### Ionisation energy and minimum direct gap of films that contain magnesium: calculated values

The table lists the ionisation energy and minimum direct gap of 12 films that contain magnesium, as calculated with PBEsol in GPAW.

| crystal | crystal structure | film | ionisation energy (eV) | minimum direct gap (eV) |
|---|---|---|---|---|
| Mg6SiGe2(001) | Immm | 13.5 Å | 3.91 | 0.372 |
| Mg3P2(11-20) | P-3m1 | 10.3 Å | 4.40 | 0.819 |
| Mg5Si5Bi2As8(11-20) | – | 10 Å, Bi at the surface | 4.45 | 0.302 |
| Mg2ZnS3(11-20) | P-3m1 | 5.4 Å | 4.60 | 0.337 |
| MgO(110) | rock salt | 8.9 Å | 4.70 | 2.103 |
| MgGeN2(100) | Pna2_1 | 8.2 Å | 4.92 | 1.458 |
| Mg2Zn3SnO6(10-10) | – | 10 Å, Sn at the surface | 5.35 | 1.344 |
| MgHf2O5(001) | Cmcm | 15.5 Å | 5.44 | 3.910 |
| MgSiP2(110) | I-42d | 16.2 Å | 5.47 | 1.129 |
| Mg3HgTe2S2(11-20) | P3m1 | 8.6 Å | 5.53 | 1.868 |
| MgZn3SeS3(010) | Cm | 5.8 Å | 6.12 | 2.694 |
| MgSiO3(100) | C2/m | 18.5 Å | 7.75 | 4.655 |

Of all entries, MgSiO3(100) has the largest minimum direct gap, at 4.655 eV, while Mg5Si5Bi2As8(11-20) has the smallest, at 0.302 eV. A tendency is seen for the minimum direct gap to rise with the ionisation energy: a higher ionisation energy mostly goes with a larger minimum direct gap. An exception is found in MgSiP2(110) and MgO(110): the ionisation energy of MgSiP2(110) is higher (5.47 eV against 4.70 eV), yet its minimum direct gap is smaller (1.129 eV against 2.103 eV). The ionisation energy of MgHf2O5(001), 5.44 eV, is close to that of Mg3HgTe2S2(11-20), 5.53 eV. The minimum direct gap, however, is 3.910 eV for MgHf2O5(001) and 1.868 eV for Mg3HgTe2S2(11-20). The mean minimum direct gap is 3.003 eV for the 4 crystals that contain oxygen and 1.122 eV for all others.